This report covers 8 crystals of space group P4/mmm that contain platinum. For each of them I calculated the degree of spin polarisation near the Fermi level, density of states near the Fermi level, formation energy and maximum atomic spin moment with PBEsol in Quantum ESPRESSO 7.5, and the table gives the values.

| crystal | degree of spin polarisation (%) | DOS within 0.2 eV of the Fermi level (states/eV per atom) | formation energy (eV/atom) | max. spin moment of an atom (μB) |
|---|---|---|---|---|
| CoNi6Pt | 72.73 | 1.41 | -0.0262 | 1.87 |
| Ni6PdPt | 72.22 | 1.55 | -0.0171 | 0.79 |
| FeNi6Pt | 65.49 | 1.21 | -0.0690 | 2.84 |
| Fe6PdPt | 63.19 | 1.03 | 0.0140 | 2.73 |
| Fe6NiPt | 60.91 | 0.91 | -0.0037 | 2.73 |
| Fe3Ni4Pt | 55.31 | 0.71 | -0.1002 | 2.85 |
| MnFe2NiPt2 | 42.21 | 0.86 | -0.1307 | 3.50 |
| FePd6Pt | 23.70 | 1.14 | -0.0663 | 3.33 |

CoNi6Pt comes out with the highest degree of spin polarisation near the Fermi level in the table, 72.73 %, while the lowest degree of spin polarisation near the Fermi level, 23.70 %, belongs to FePd6Pt. As far as I can see, the maximum atomic spin moment tends to run against the degree of spin polarisation near the Fermi level: where the degree of spin polarisation near the Fermi level is higher, the maximum atomic spin moment is usually smaller. The trend does not hold for FeNi6Pt and Fe6NiPt. Although the degree of spin polarisation near the Fermi level of FeNi6Pt is higher (65.49 % compared with 60.91 %), its maximum atomic spin moment of 2.84 μB is larger than the 2.73 μB of Fe6NiPt.